So we have 10 crystals of space group Pm-3m. For each, the table shows the Debye temperature, volume per atom and elastic constant C44, calculated with PBEsol. The code was Quantum ESPRESSO.

| crystal | elastic Debye temperature (K) | volume per atom (Å³) | C44 (GPa) |
|---|---|---|---|
| Sc3AlPb | 286.9 | 25.799 | 16.58 |
| Na3AgO | 298.4 | 19.493 | 17.67 |
| Y3PbC | 349.2 | 22.879 | 57.56 |
| Ca3SiN | 483.7 | 21.331 | 44.54 |
| Mg3GaC | 499.9 | 16.710 | 43.02 |
| Sc3GaC | 594.7 | 17.387 | 82.87 |
| Zr3HfCN3 | 639.1 | 11.906 | 139.50 |
| Sc3AlC | 655.5 | 17.811 | 83.36 |
| HfTi3CN3 | 783.2 | 10.039 | 171.91 |
| Ti4C3N | 978.5 | 9.724 | 193.83 |

Now compare the Debye temperature with the elastic constant C44. A higher Debye temperature mostly comes with a higher elastic constant C44. Here's an exception. The Debye temperature of Mg3GaC, 499.9 K, is higher than the 349.2 K of Y3PbC. Even so, the elastic constant C44 of Mg3GaC is lower: 43.02 GPa, where Y3PbC has 57.56 GPa. For the Debye temperature, the two ends are Ti4C3N at 978.5 K and Sc3AlPb at 286.9 K. Mean Debye temperature: 642.9 K for the 7 crystals that contain carbon, 356.3 K for the others.